We look at 11 crystals of space group P-6m2 in this table. The Debye temperature, volume per atom and elastic constant C11 were calculated with PBEsol, using the unnamed plane-wave code.

| crystal | elastic Debye temperature (K) | volume per atom (Å³) | C11 (GPa) |
|---|---|---|---|
| BaAs | 184 | 34.8 | 67.3 |
| Zr4AlSiN2 | 535 | 15.6 | 270.2 |
| Mo2SiP | 578 | 14.3 | 328.1 |
| W2SiC | 516 | 12.4 | 463.2 |
| ZrNi6Si4 | 513 | 11.9 | 307.1 |
| HfNb2WN4 | 591 | 10.5 | 606.0 |
| Ta3WN4 | 578 | 10.5 | 670.6 |
| Ta3W2N5 | 543 | 10.4 | 661.8 |
| Nb3MoN4 | 698 | 10.3 | 614.5 |
| WMo2C3 | 743 | 10.2 | 676.8 |
| W2MoN3 | 535 | 10.0 | 674.9 |

Compare the volume per atom with the elastic constant C11. On the whole, a larger volume per atom comes with a lower elastic constant C11. Take Ta3WN4 and Nb3MoN4. The volume per atom of Ta3WN4 is larger, 10.5 Å³ against 10.3 Å³. But its elastic constant C11 is higher, 670.6 GPa against 614.5 GPa.